**Crystals of space group Fd-3m that contain boron: formation energy and lattice parameter a**

Calculations with PBE in VASP supply the formation energy and lattice parameter a of 11 crystals of space group Fd-3m that contain boron, and these values make up the table below.

```
crystal     formation energy (eV/atom)  a (Å)
Ta4Mn2B                          -0.23  11.81
Mn8Pd4B                           0.26  11.78
Ti6Mn6B                          -0.18  11.18
Mn2FeMo3B                        -0.05  11.18
Fe3Mo3B                          -0.04  11.12
Cr4Os2B                           0.17  11.08
V4Co2B                           -0.18  10.98
Co6W6B                           -0.07  10.92
Cr6Ni2Ru4B                        0.24  10.85
V3Co3B                           -0.15  10.80
Cr4Co2B                           0.08  10.64
```

For these crystals, knowing the lattice parameter a tells us little about the formation energy. The crystals Ta4Mn2B and Mn8Pd4B have nearly the same lattice parameter a (11.81 Å and 11.78 Å) but clearly different formation energies (-0.23 eV/atom and 0.26 eV/atom). Averaged over the 3 crystals that contain chromium, the formation energy is 0.16 eV/atom. For the remaining crystals the mean is -0.08 eV/atom. Of the crystals in the table, Mn8Pd4B has the highest formation energy, at 0.26 eV/atom, and Ta4Mn2B the lowest, at -0.23 eV/atom.